Listed here are 18 crystals of three elements with their elastic constant C12, elastic constant C11, Poisson's ratio and transverse speed of sound, calculated with PET-OMAD-S in UPET.

```
crystal          structure  C12 (GPa)  C11 (GPa)  Poisson's ratio  transverse speed of sound (km/s)
HfHg2Se4               I-4         20      34.90            0.298                               1.2
NbGaTe2              P-3m1         23      62.14            0.334                               1.5
Al4AsP3              P-4m2         35     141.88            0.279                               3.9
In2BP3               I-4m2         43     138.77            0.309                               2.8
Zn3CdSe4              P3m1         44      87.39            0.323                               2.1
ScAlN2              P4/mmm         45     475.02            0.172                               6.4
YAl2Si2              P-3m1         58     123.28            0.298                               3.3
GaCd3N               Pm-3m         58     103.98            0.405                               1.4
LaSiGe            P6_3/mmc         72     105.83            0.318                               2.2
Ta3MoSe6                R3         83     161.46            0.285                               2.6
ZrHf3N4              Pm-3m        107     575.88            0.255                               3.5
Ta6GaPt               Pm-3        111     374.03            0.314                               2.3
CaWO3     cubic perovskite        115     393.29            0.411                               2.3
VSi3C4                P3m1        116     410.13            0.256                               5.8
TaNbC2               P-4m2        157     317.79            0.368                               2.7
Co3IrSi4                R3        166     358.24            0.315                               3.3
TaNb3N4              P-6m2        176     527.61            0.239                               4.4
SrB2C2              I4/mcm        179     384.87            0.215                               5.0
```

Crystals with a higher elastic constant C11 mostly have a higher transverse speed of sound as well. Compare CaWO3 and Al4AsP3. The elastic constant C11 is 393.29 GPa for CaWO3 and 141.88 GPa for Al4AsP3. The transverse speed of sound of CaWO3, 2.3 km/s, is nevertheless lower than that of Al4AsP3, 3.9 km/s. Averaged over the 3 crystals that contain selenium, the elastic constant C11 is 94.58 GPa. The other crystals average 299.52 GPa.